**C-axis Drude plasma energy, volume per atom and product of resistivity and mean free path of crystals of space group P3m1**

For 12 crystals of space group P3m1, the c-axis Drude plasma energy, volume per atom and product of resistivity and mean free path were calculated at the r2SCAN level in the unnamed plane-wave code. The results are tabulated below.

| crystal | c-axis Drude plasma energy (eV) | volume per atom (Å³) | resistivity × mean free path (×10⁻¹⁶ Ω m²) |
|---|---|---|---|
| TiWN | 5.8 | 12.088 | 9.88 |
| CuAgSn2 | 8.1 | 20.806 | 8.28 |
| CuAuPd2Sn | 5.5 | 17.868 | 10.37 |
| HfWN | 5.5 | 13.580 | 12.97 |
| NbGaN2 | 4.0 | 12.488 | 15.48 |
| AlWCO | 2.7 | 11.635 | 15.25 |
| ZrWN | 5.5 | 13.946 | 13.10 |
| TaNb2WC2 | 4.7 | 13.585 | 14.59 |
| NbMoSi | 5.8 | 16.594 | 8.61 |
| AlCuAg | 8.2 | 14.762 | 9.06 |
| Ta3MoN2 | 4.5 | 13.089 | 10.83 |
| AlRu | 3.2 | 14.239 | 13.14 |

A larger product of resistivity and mean free path mostly went together with a lower c-axis Drude plasma energy. Against the tendency, ZrWN shows a larger product of resistivity and mean free path than Ta3MoN2 (13.10 ×10⁻¹⁶ Ω m² vs. 10.83 ×10⁻¹⁶ Ω m²), while its c-axis Drude plasma energy is higher (5.5 eV vs. 4.5 eV).